## Density of states near the Fermi level, net spin moment per atom and degree of spin polarisation near the Fermi level: crystals that contain oxygen

Here are 14 crystals that contain oxygen. The density of states near the Fermi level, net spin moment per atom and degree of spin polarisation near the Fermi level in each row come from r2SCAN+rVV10 calculations run in VASP. The crystal structures were relaxed beforehand with PBE, a different method from the one used here.

```
crystal,structure,DOS within 0.2 eV of the Fermi level (states/eV per atom),net moment per atom (μB),degree of spin polarisation (%)
SrFeCO2,P4/mmm,0.2,0.37,15.4
Li4FeCuO4,P2/m,0.3,0.34,30.7
NbRuO4,Cmmm,0.4,0.21,68.7
VWO4,Cmmm,0.3,0.37,73.9
MnZnO2,I4_1/amd,0.0,1.25,83.5
NbVO4,Cmmm,0.4,0.33,89.1
TaVO4,Cmmm,0.3,0.33,99.8
FeNiO2,P4/mmm,0.6,1.50,100.0
MgFeO3,R-3,0.6,0.40,100.0
Mn2CoSnO6,R3,0.4,1.10,100.0
Ba2FeMoO6,Fm-3m,0.2,0.40,100.0
TiVO4,Cmmm,0.4,0.17,100.0
LuTiAl2O6,P4/mmm,0.3,0.10,100.0
Li4MnCuO4,P2/m,0.3,0.40,100.0
```

No clear link between the net spin moment per atom and the degree of spin polarisation near the Fermi level shows up in these rows. The net spin moment per atom ranges from 0.10 μB for LuTiAl2O6 up to 1.50 μB for FeNiO2.